Calculated density of states near the Fermi level and work function for films with (100) faces

Using SIESTA 5.4.2 at the vdW-DF-cx level, we computed the density of states near the Fermi level and work function of 7 films with (100) faces. The table collects these results. The crystal structures had been relaxed with PBEsol before these calculations.

| crystal | crystal structure | film | DOS within 0.2 eV of the Fermi level (states/eV per atom) | work function (eV) |
|---|---|---|---|---|
| FeNi(100) | P4/nmm | 6.1 Å | 1.126 | 4.09 |
| TaNi3(100) | Pmmn | 8.4 Å | 0.663 | 4.56 |
| ZrCo2Si2(100) | I4/mmm | 3.7 Å | 0.897 | 4.44 |
| BaSr2Si3(100) | – | 7 Å, Sr at the surface | 0.692 | 2.49 |
| LaAl3Au(100) | I4mm | 6.5 Å | 0.595 | 3.66 |
| W2SO3(100) | – | 10 Å, S at the surface | 0.370 | 4.64 |
| PdF2(100) | P4_2/mnm | 9.6 Å | 0.769 | 6.70 |

The work function is largest for PdF2(100), at 6.70 eV, and smallest for BaSr2Si3(100), at 2.49 eV. Sorting the crystals by density of states near the Fermi level does not bring any order into the work function.